Crystals that contain silicon: effective hole mass and band gap

This page collects calculated effective hole mass and band gap for 15 crystals that contain silicon. The calculations used GLLB-SC in GPAW. Structure relaxation was done separately, with HSE06. The column for mean atomic mass comes from the formula alone.

```
crystal                mean atomic mass (u)  hole mass (mₑ)  band gap (eV)
SiSnPb2P4 (I-4)                       85.64            0.53           0.49
CdSiSbAs (I2_12_12_1)                 84.29            0.10           0.60
Cd2Si2Sb3As (C2)                      90.15            0.09           0.64
SiGe (P-6m2)                          50.36            0.20           0.79
Cd2Si2SbAs3 (C2)                      78.44            0.13           0.92
ZnCdSi2As4 (I-4)                      66.71            0.21           1.55
ZnSiP2 (P-4m2)                        38.85            0.31           1.57
Si3GeC2 (Cmc2_1)                      30.15            0.66           1.98
Cd2SiSnP4 (I-4)                       61.94            0.39           2.17
CdSiP2 (I-42d)                        50.61            0.33           2.37
SiC (zinc blende)                     20.05            0.51           2.49
Si2GeSn3N8 (Cm)                       42.64            0.82           2.55
Si3Sn3N8 (Imm2)                       39.46            0.85           3.17
SiC (P6_3mc)                          20.05            0.61           3.65
HfSiO4 (I4_1/amd)                     45.10            2.43           8.84
```

Of all entries, HfSiO4 has the largest effective hole mass, 2.43 mₑ. Cd2Si2Sb3As has the smallest one, 0.09 mₑ. Where the band gap is larger, the effective hole mass is usually larger too. Compare ZnCdSi2As4 (band gap 1.55 eV, effective hole mass 0.21 mₑ) with SiSnPb2P4 (band gap 0.49 eV, effective hole mass 0.53 mₑ). Here the crystal with the larger band gap has the smaller effective hole mass. Averaged over the 4 crystals that contain arsenic, the effective hole mass is 0.13 mₑ. For the rest it is 0.69 mₑ.